The values in this table come from PET-OMat-S calculations in UPET and cover the elastic constant C12 and volume per atom of 20 crystals that contain nitrogen.

```
crystal            C12 (GPa)  volume per atom (Å³)
V2AlN (P6_3/mmc)       55.29                11.805
Nb4MoCN4 (R3m)        149.31                11.035
Ti2N (P-31m)          117.75                12.298
GeSn5N8 (R-3m)         99.56                13.076
TiMo3N4 (P-6m2)       187.20                 9.987
Sc2CuSiN4 (P-6m2)     189.50                11.802
AlGa4P4N (R3m)         60.28                18.728
LaGa2N3 (P-3m1)       106.82                12.448
Ti2TaC2N (P-3m1)      155.42                10.385
ScV2IN2 (P-6m2)        56.40                14.194
ZrNb2Mo3N6 (P3m1)     287.63                10.874
HfTi4V2N7 (R3m)       152.67                 9.685
Ti3V2C2N3 (R3m)       160.30                 9.450
Ti3NbN4 (R-3m)        166.57                 9.961
TiNbN (P3m1)          120.20                13.170
TiPtN2 (R-3m)         243.39                10.550
ZrCdSbN (P3m1)         24.79                24.931
NbVN2 (P6_3/mmc)      159.77                 9.870
TiMoN2 (P-6m2)        183.69                 9.924
TiTa2Nb2N5 (R-3m)     178.73                10.693
```

Where the elastic constant C12 is higher, the volume per atom is mostly smaller. Sc2CuSiN4 departs from this tendency: its elastic constant C12 is higher than that of HfTi4V2N7 (189.50 GPa against 152.67 GPa), yet its volume per atom is larger (11.802 Å³ against 9.685 Å³). Ti3V2C2N3 marks the lower end of the volume per atom values with 9.450 Å³, and ZrCdSbN the upper end with 24.931 Å³. For the 10 crystals that contain titanium, the mean volume per atom comes to 10.610 Å³. The remaining crystals average 13.876 Å³.

Calculations of this kind do not show whether all of these crystals can be made, and some of them exist only on paper.